Calculated volume per atom, formation energy and band gap on the k-point mesh for crystals that contain lithium

The table below covers 9 crystals that contain lithium. The volume per atom, formation energy and band gap on the k-point mesh in it were calculated with PBE+U, using VASP. Gaps under 0.1 eV are given as zero.

```
crystal       structure  volume per atom (Å³)  formation energy (eV/atom)  gap on the k-point mesh (eV)
Cs2Li3FeO4         Ibam                  15.6                      −1.859                          2.67
Li2FePdF7          Imma                  13.1                      −2.428                          0.65
Li2MnAs2O7         C2/c                  14.8                      −2.022                          2.05
LiMnSi2O6          C2/c                  10.9                      −2.815                          0.74
LiVBO4             Pnma                   9.5                      −2.608                          2.58
Li3Eu2NbC4         C2/c                  14.9                       0.016                          0.00
Li4Cr5Sn3O16         Cm                  11.0                      −2.232                          0.25
LiV8GaO16           P-1                  11.7                      −2.369                          1.27
NaLiCr3O7            Pm                  11.8                      −1.995                          0.00
```

Now compare formation energy with volume per atom: crystals with a higher formation energy mostly have a larger volume per atom too. Against the trend, Li4Cr5Sn3O16 has a higher formation energy than Li2FePdF7, −2.232 eV/atom against −2.428 eV/atom, and a volume per atom that is smaller, 11.0 Å³ against 13.1 Å³. Compare Li2MnAs2O7 and NaLiCr3O7. Their formation energy is nearly the same, −2.022 eV/atom and −1.995 eV/atom, but their volume per atom differs clearly, 14.8 Å³ against 11.8 Å³. Among these crystals, Cs2Li3FeO4 has the largest volume per atom, 15.6 Å³, while LiVBO4 has the smallest, 9.5 Å³.